**A table of formation energy, volume per atom and density for crystals that contain silver**

Using SIESTA with LDA, we calculated the formation energy, volume per atom and density of 8 crystals that contain silver. The results are tabulated here.

| crystal | structure | formation energy (eV/atom) | volume per atom (Å³) | density (g/cm³) |
|---|---|---|---|---|
| InAgI4 | P-3m1 | -0.719 | 31.8 | 6.4 |
| Ag2BrF | P4/mmm | -0.712 | 18.2 | 7.2 |
| Al2CuAgTe4 | Ama2 | -0.169 | 28.3 | 5.4 |
| In4CuAg6Au | Cm | -0.058 | 17.4 | 10.9 |
| InAg5AuSn | I2_12_12_1 | -0.054 | 17.6 | 11.5 |
| InAg6Sn | P4/mmm | -0.039 | 17.5 | 10.4 |
| Cu2AgPSe4 | I-42m | -0.020 | 21.3 | 5.7 |
| Ag2Au3Pt | P4mm | 0.007 | 16.2 | 17.1 |

Densities range from 5.4 g/cm³ for Al2CuAgTe4 to 17.1 g/cm³ for Ag2Au3Pt. A larger volume per atom mostly goes with a lower density, though not in every case. For InAgI4 and Al2CuAgTe4, the trend is reversed: 31.8 Å³ against 28.3 Å³ in volume per atom, but 6.4 g/cm³ against 5.4 g/cm³ in density, so the density of InAgI4 is higher. Although InAgI4 has the larger volume per atom, it is the denser of the two. The reason is its higher mean atomic mass, 121.71 u against 91.97 u for Al2CuAgTe4, since density equals mean atomic mass over volume per atom. On average, density is 13.2 g/cm³ for the 3 crystals that contain gold and 7.0 g/cm³ for the rest.